Calculations with HSE06 in the unnamed code provided the band gaps of the 10 crystals of three elements in the table. Structural relaxation was carried out beforehand with r2SCAN. Values of the mean atomic mass were obtained from the formula, not from the calculations.

| crystal | band gap (eV) | mean atomic mass (u) |
|---|---|---|
| TiNbCu (P4/nmm) | 0.0 | 68 |
| Ti2CuMo (Heusler) | 0.0 | 64 |
| Ti2RuMo (Heusler) | 0.0 | 73 |
| Sc2TeSe (R-3m) | 0.0 | 74 |
| Ga6As5P (Cm) | 1.6 | 69 |
| Sc2AlN3 (Immm) | 1.6 | 26 |
| Ta2MoO8 (Cmm2) | 2.5 | 53 |
| RbNbO3 (P4mm) | 3.1 | 45 |
| CaMgC4 (Cmmm) | 3.3 | 19 |
| ZrIn2F6 (C2/m) | 3.5 | 48 |

A larger band gap is mostly accompanied by a lower mean atomic mass in this table. Compared with Ti2CuMo, Ga6As5P has a larger band gap (1.6 eV against 0.0 eV) and nevertheless a higher mean atomic mass (69 u against 64 u).